**Mean nearest-neighbour distance and density of crystals of space group P2_13 that contain germanium**

For 8 crystals of space group P2_13 that contain germanium, the mean nearest-neighbour distance and density were calculated with PBEsol using the unnamed plane-wave code, and the results are collected in the table. The mean atomic mass was taken from the chemical formula and was not calculated.

```
crystal,mean atomic mass (u),mean nearest-neighbour distance (Å),density (g/cm³)
NbGe,83,2.5877,8.29
TaGe,127,2.5788,12.82
MoGe,84,2.4836,9.27
RhGe,88,2.4577,10.26
RuGe,87,2.4469,10.24
VGe,62,2.4381,7.35
MnGe,64,2.3846,8.27
GeSeO,56,2.1770,6.33
```

On the whole, the mean nearest-neighbour distance was larger where the mean atomic mass was higher, although the tendency was not strict. Against this tendency, RhGe had a higher mean atomic mass than NbGe (88 u against 83 u) but a mean nearest-neighbour distance that was smaller (2.4577 Å against 2.5877 Å). Along VGe 2.4381 Å, NbGe 2.5877 Å, TaGe 2.5788 Å, where only one element changed, going down its group, the mean nearest-neighbour distance showed no steady rise or fall.